For 9 crystals that contain sulfur, the minimum direct gaps were calculated with PBEsol+D3(BJ) using VASP, and the results are given below. A prior relaxation with PBE provided the crystal structures for these calculations. The column for mean atomic mass is derived from the formula alone.

| crystal | minimum direct gap (eV) | mean atomic mass (u) |
|---|---|---|
| Cd7Te2Se2S3 (Imm2) | 0.2 | 92.6 |
| Ga2SeS2 (Imm2) | 0.5 | 56.5 |
| Cd2SeS (P3m1) | 0.6 | 84.0 |
| Zn3TeSeS (Cm) | 0.9 | 72.5 |
| CdZnS2 (R3m) | 1.1 | 60.5 |
| Zn2SeS (P6_3mc) | 1.3 | 60.4 |
| Al2CS (R3m) | 1.7 | 24.5 |
| Mg6Te2SeS3 (P31m) | 1.8 | 48.0 |
| ZnS (wurtzite) | 2.0 | 48.7 |

Of all entries, ZnS has the largest minimum direct gap, 2.0 eV, and Cd7Te2Se2S3 the smallest, 0.2 eV. Most crystals with a larger minimum direct gap show a lower mean atomic mass, although the pattern is not strict. Compare Zn3TeSeS and Ga2SeS2: the minimum direct gap is 0.9 eV for Zn3TeSeS and 0.5 eV for Ga2SeS2, yet the mean atomic mass of Zn3TeSeS, 72.5 u, is higher than that of Ga2SeS2, 56.5 u.